## Computed band gap, mean nearest-neighbour distance and density of states near the Fermi level for crystals that contain magnesium

Here we look at 8 crystals that contain magnesium. For each one, PBE+D3(BJ) calculations in VASP gave the band gap, mean nearest-neighbour distance and density of states near the Fermi level shown in the table.

```
crystal              band gap (eV)  mean nearest-neighbour distance (Å)  DOS within 0.2 eV of the Fermi level (states/eV per atom)
MgPbI2O2 (Pmm2)               0.00                                 2.43                                                       0.47
MgSiI2O2 (Pmm2)               0.00                                 2.18                                                       0.20
MgSiSb2 (R3m)                 0.00                                 2.61                                                       0.33
MgAlSi (P4/nmm)               0.00                                 2.61                                                       0.36
Mg2BiTe2 (P6_3/mmc)           0.00                                 2.87                                                       0.80
Mg2CdPb (F-43m)               0.00                                 3.14                                                       0.40
MgSnI2O2 (Pmm2)               0.00                                 2.35                                                       0.19
MgCuPBr (R3m)                 0.00                                 2.44                                                       0.29
```

Mg2CdPb has the largest mean nearest-neighbour distance, 3.14 Å, and MgSiI2O2 the smallest, 2.18 Å. Crystals with a higher density of states near the Fermi level mostly have a larger mean nearest-neighbour distance as well. MgSiSb2 and MgPbI2O2 break the rule: MgPbI2O2 has a higher density of states near the Fermi level (0.47 states/eV per atom against 0.33 states/eV per atom) and still a smaller mean nearest-neighbour distance (2.43 Å against 2.61 Å).